The table lists the change in volume per atom and distance to the site's neighbours of 21 point defects in crystals that contain molybdenum, calculated with PET-OMat-S in UPET.

| crystal | crystal structure | defect | change in volume (%) | mean distance to neighbours (Å) |
|---|---|---|---|---|
| Nb2AlMo2C3 | P6_3/mmc | 4.17% P | 1.28 | 2.36 |
| NbMoN2 | P3m1 | 6.25% Se | 4.35 | 2.44 |
| Nb2W2Mo | Cm | 25% Zr | 1.76 | 2.86 |
| W3MoSi6Ge2 | Imm2 | 8.33% Zn | 0.62 | 2.67 |
| MoB2 | R-3m | Mn-doped, cell of 24 atoms | -1.68 | 2.31 |
| MoSiC2 | P3m1 | As-doped, cell of 32 atoms | 3.29 | 2.45 |
| Zr2Mo2SiC3 | P6_3mc | 16.7% Al | 0.51 | 2.83 |
| K2MoO4 | C2/m | Rb-doped, cell of 28 atoms | 1.46 | 2.95 |
| HfMoN2 | P-6m2 | 25% C | 1.10 | 2.21 |
| Mo | bcc | 6.25% Pb | 2.78 | 2.83 |
| WMoSi2Ge2 | P4mm | 6.25% Ga | -0.01 | 2.69 |
| Mo5SiB2 | I4/mcm | 10% Cr | -2.21 | 2.34 |
| ReMoTe2S2 | Imm2 | 25% P | 0.34 | 2.38 |
| Ru5Mo3 | Pmm2 | W-doped, +3% biaxial strain in the (001) plane, cell of 32 atoms | -0.04 | 2.80 |
| Li6MoGeO8 | P2 | 6.25% F | 0.77 | 2.15 |
| Ta3Al2Mo3C4 | P3m1 | 16.7% Si | -0.74 | 2.93 |
| MoAs | I4_1md | 10% P, +0.5% biaxial strain in the (001) plane | -0.79 | 2.47 |
| TaMoN2 | P-3m1 | 5.56% C | 0.41 | 2.20 |
| Ti4Al3Mo | Cm | 25% Nb, −3% biaxial strain in the (100) plane | 1.10 | 2.94 |
| TiMoN2 | P-6m2 | 25% Sb | 4.52 | 2.31 |
| Al5Mo | P6_322 | Sn-doped, cell of 36 atoms | 1.49 | 2.86 |

In this table, the change in volume per atom and the distance to the site's neighbours show no clear relation.